For 8 point defects in crystals that contain sodium the calculated substitution energy and distance to the site's neighbours are given below. The calculations used PET-OMat-S and were run in UPET.

```json
[
  {"crystal": "NaSnSb", "crystal structure": "P6_3mc", "defect": "Te-doped, cell of 24 atoms", "substitution energy (eV)": -0.272, "mean distance to neighbours (Å)": 3.29},
  {"crystal": "NaInSe2", "crystal structure": "R-3m", "defect": "Hg-doped, cell of 28 atoms", "substitution energy (eV)": 1.804, "mean distance to neighbours (Å)": 2.90},
  {"crystal": "NaLuS2", "crystal structure": "R-3m", "defect": "N-doped, cell of 28 atoms", "substitution energy (eV)": 2.649, "mean distance to neighbours (Å)": 2.69},
  {"crystal": "NaTiCu3Se4", "crystal structure": "P-43m", "defect": "Cd-doped, cell of 36 atoms", "substitution energy (eV)": 2.069, "mean distance to neighbours (Å)": 2.65},
  {"crystal": "BaNaP6", "crystal structure": "Cm", "defect": "Hf-doped, cell of 32 atoms", "substitution energy (eV)": -0.322, "mean distance to neighbours (Å)": 2.65},
  {"crystal": "Na2Mn2SbAs", "crystal structure": "P4mm", "defect": "Ge-doped, cell of 24 atoms", "substitution energy (eV)": 0.024, "mean distance to neighbours (Å)": 2.43},
  {"crystal": "Na3BiO4", "crystal structure": "P2/c", "defect": "Zr-doped, cell of 32 atoms", "substitution energy (eV)": -5.956, "mean distance to neighbours (Å)": 2.17},
  {"crystal": "Na4HgP2", "crystal structure": "R-3m", "defect": "C-doped, cell of 28 atoms", "substitution energy (eV)": 4.448, "mean distance to neighbours (Å)": 2.09}
]
```

There is no clear link between substitution energy and distance to the site's neighbours in this set. Te-doped NaSnSb has the largest distance to the site's neighbours here, at 3.29 Å, and C-doped Na4HgP2 the smallest, at 2.09 Å. The energies listed are for neutral defects, where atoms are exchanged with the pure elements.